The band gap, ionisation energy and electron affinity of sheets that contain sulfur

Here we compare 9 sheets that contain sulfur. For each, the table gives the band gap, ionisation energy and electron affinity. These were calculated with r2SCAN, using GPAW 26.7.0. Before these calculations, all structures had been relaxed with PBE+D3(BJ).

| crystal | form | band gap (eV) | ionisation energy (eV) | electron affinity (eV) |
|---|---|---|---|---|
| TiSnS4 | single layer | 0.296 | 6.658 | 6.4 |
| ZrS2 | 3 layers | 1.294 | 6.700 | 5.4 |
| HfS2 | 3 layers | 1.431 | 6.635 | 5.2 |
| PtSnSe2S2 | single layer | 1.442 | 6.268 | 4.8 |
| PtS2 | parallel, S over S | 1.533 | 6.308 | 4.8 |
| Bi2Te2S | single layer | 1.246 | 5.598 | 4.4 |
| Al2SeS | 2 layers | 1.974 | 6.040 | 4.1 |
| WS2 | 3 layers | 1.258 | 5.312 | 4.1 |
| NbS2Cl2 | 2 layers | 1.740 | 5.784 | 4.0 |

Crystals with a higher ionisation energy mostly have a larger electron affinity as well. This is a tendency, not a strict rule. One exception is Al2SeS against Bi2Te2S. Al2SeS has the higher ionisation energy (6.040 eV against 5.598 eV). Yet its electron affinity is smaller: 4.1 eV against 4.4 eV. The ionisation energy is highest for ZrS2 (6.700 eV). It is lowest for WS2 (5.312 eV).